## Calculated densities of states near the Fermi level of crystals of space group Cmmm

For 14 crystals of space group Cmmm, the densities of states near the Fermi level come from calculations with LDA in GPAW. The table collects them. Relaxation of the structures was done earlier, with PBEsol. The mean atomic mass comes from the formula, not from the calculations.

| crystal | DOS within 0.2 eV of the Fermi level (states/eV per atom) | mean atomic mass (u) |
|---|---|---|
| FeCo | 1.12 | 57.39 |
| Fe3Co | 1.10 | 56.62 |
| Mn2AlB2 | 0.69 | 31.70 |
| VRuO4 | 0.58 | 36.00 |
| TiNbS4 | 0.48 | 44.84 |
| NbWO4 | 0.47 | 56.79 |
| ZrTi3N4 | 0.41 | 36.36 |
| Al4Co2PtRu | 0.36 | 65.24 |
| TiIrO4 | 0.36 | 50.68 |
| Zr3HfN4 | 0.32 | 63.52 |
| ZrHf3N4 | 0.30 | 85.34 |
| ZnSn3O4 | 0.26 | 60.69 |
| SrCd2S3 | 0.17 | 68.10 |
| HfSnS4 | 0.10 | 70.91 |

As a tendency, the density of states near the Fermi level is lower in crystals whose mean atomic mass is higher. FeCo and ZrTi3N4 go against this. FeCo has a higher mean atomic mass (57.39 u against 36.36 u), yet its density of states near the Fermi level is higher (1.12 states/eV per atom against 0.41 states/eV per atom).

At the top of the range in density of states near the Fermi level is FeCo, with 1.12 states/eV per atom. At the bottom is HfSnS4, with 0.10 states/eV per atom. The mean atomic mass of Fe3Co is 56.62 u, close to the 56.79 u of NbWO4. The density of states near the Fermi level, however, is 1.10 states/eV per atom for Fe3Co and 0.47 states/eV per atom for NbWO4. The 3 crystals that contain cobalt have a mean density of states near the Fermi level of 0.86 states/eV per atom. The others have a mean of 0.38 states/eV per atom.